### Computed formation energy, Young's modulus and density for a set of crystals that contain platinum

The table below lists the formation energy, Young's modulus and density of 10 crystals that contain platinum, as calculated with r2SCAN in VASP 6.6.1.

<table>
<tr><th>crystal</th><th>formation energy (eV/atom)</th><th>Young's modulus (GPa)</th><th>density (g/cm³)</th></tr>
<tr><td>TiPt3 (Cu3Au type)</td><td>-0.9236</td><td>309</td><td>17.406</td></tr>
<tr><td>TaPt5 (C2/m)</td><td>-0.5605</td><td>261</td><td>20.555</td></tr>
<tr><td>AlPt (R-3m)</td><td>-0.8395</td><td>169</td><td>12.468</td></tr>
<tr><td>PdPt (P4/mmm)</td><td>-0.0323</td><td>163</td><td>16.568</td></tr>
<tr><td>TiAlCuPt (F-43m)</td><td>-0.7827</td><td>132</td><td>9.690</td></tr>
<tr><td>Pt2SeS (P4/mmm)</td><td>-0.0214</td><td>109</td><td>12.241</td></tr>
<tr><td>TaAlCuPt (F-43m)</td><td>-0.4451</td><td>106</td><td>12.931</td></tr>
<tr><td>K2PtC2 (P-3m1)</td><td>-0.2283</td><td>51</td><td>4.156</td></tr>
<tr><td>PtSi (wurtzite)</td><td>-0.4154</td><td>32</td><td>9.608</td></tr>
<tr><td>CsRbPtI6 (F-43m)</td><td>-1.1070</td><td>15</td><td>5.167</td></tr>
</table>

The densities roughly follow the Young's moduli, with the higher densities found mostly among the crystals of higher Young's modulus. A counterexample is TiAlCuPt, whose Young's modulus (132 GPa) is higher than that of TaAlCuPt (106 GPa) but whose density (9.690 g/cm³) is lower than the value for TaAlCuPt (12.931 g/cm³). The Young's moduli range from 15 GPa for CsRbPtI6 to 309 GPa for TiPt3.